Computed band gap and effective hole mass of crystals that contain arsenic

Here we list band gap and effective hole mass for 7 crystals that contain arsenic. The calculations used PBEsol+D3 and were run in SIESTA 5.4.2. The crystal structures were relaxed with PBEsol before these calculations.

| crystal | structure | band gap (eV) | hole mass (mₑ) |
|---|---|---|---|
| Sr6Li2SbAsO12 | R-3 | 3.0 | 2.1 |
| Al3In3As2P4 | Cm | 1.4 | 0.3 |
| Al2GaAsP2 | Cm | 1.4 | 0.3 |
| Al3In3As4P2 | Cm | 1.0 | 0.2 |
| AlGaInAs3 | Cm | 0.7 | 0.1 |
| B3SbAsP | Imm2 | 0.5 | 0.2 |
| Al3Ga2Sb4As | R3m | 0.3 | 0.1 |

The band gap is largest for Sr6Li2SbAsO12 and smallest for Al3Ga2Sb4As. The values are 3.0 eV and 0.3 eV. The table shows a trend. Where the band gap is larger, the effective hole mass is mostly larger. The trend does not hold for AlGaInAs3 and B3SbAsP. Band gap: 0.7 eV for AlGaInAs3, 0.5 eV for B3SbAsP. Effective hole mass: 0.1 mₑ for AlGaInAs3, 0.2 mₑ for B3SbAsP. So AlGaInAs3 has the larger band gap, but its effective hole mass is smaller. The calculations cannot tell whether each crystal can be made. Some of them are known only from calculations.